This page collects formation energy and degree of spin polarisation near the Fermi level for 7 crystals of space group F-43m. All values come from r2SCAN calculations in VASP. Keep in mind that the calculations do not tell us which of these crystals can be made. Some of them exist only on paper.

| crystal | formation energy (eV/atom) | degree of spin polarisation (%) |
|---|---|---|
| InCoAgAu | 0.0864 | 28.0 |
| MnCoAuGe | 0.0119 | 41.9 |
| VTlAgF6 | −2.4572 | 100.0 |
| BaSrHfVO6 | −3.3581 | 100.0 |
| LaTiRuSnO6 | −2.3933 | 99.6 |
| NaNdMgHg | −0.1360 | 49.3 |
| SrMgZrVO6 | −2.9360 | 99.9 |

- Crystals with a higher formation energy mostly have a lower degree of spin polarisation near the Fermi level.
- Compare VTlAgF6 with SrMgZrVO6: VTlAgF6 has the higher formation energy, −2.4572 eV/atom against −2.9360 eV/atom, while its degree of spin polarisation near the Fermi level of 100.0 % is higher than the 99.9 % of SrMgZrVO6.
- A mean formation energy of −2.9171 eV/atom holds for the 3 crystals that contain vanadium, against −0.6078 eV/atom for the remaining ones.
- The formation energy ranges from −3.3581 eV/atom for BaSrHfVO6 to 0.0864 eV/atom for InCoAgAu.